The table lists 13 crystals that contain yttrium. For each, the minimum direct gap and effective hole mass come from mBJ calculations run in VASP. The geometries come from a prior relaxation with r2SCAN.

```
crystal           minimum direct gap (eV)  hole mass (mₑ)
YGaO3 (R3c)                          5.93             2.5
LuYAl2O6 (P-3m1)                     5.80             1.8
YTaNbAlO8 (P2)                       4.32             2.3
YAlGa2N4 (I-4)                       3.74             2.0
YScB4N6 (Cm)                         3.03             1.0
YNbO4 (P-4m2)                        2.93             1.5
Y3Ga4N7 (C2/m)                       2.70             0.7
Y3Al4N7 (C2/m)                       2.61             0.7
Y2Mg3As4 (P-43m)                     2.18             0.6
YHfNO2 (Pmma)                        1.98             0.6
YScIn2N4 (P4mm)                      1.64             0.8
Y3Sc4N7 (C2/m)                       1.57             0.4
NaLiY2Te4 (Cm)                       1.48             0.4
```

As a tendency, a larger effective hole mass goes with a larger minimum direct gap. Not every pair follows the tendency. YScIn2N4 has a larger effective hole mass than Y2Mg3As4 (0.8 mₑ against 0.6 mₑ), yet its minimum direct gap of 1.64 eV is smaller than the 2.18 eV of Y2Mg3As4. Averaged over the 5 crystals that contain oxygen, the minimum direct gap is 4.19 eV, against 2.37 eV for the rest. The minimum direct gap ranges from 1.48 eV for NaLiY2Te4 to 5.93 eV for YGaO3.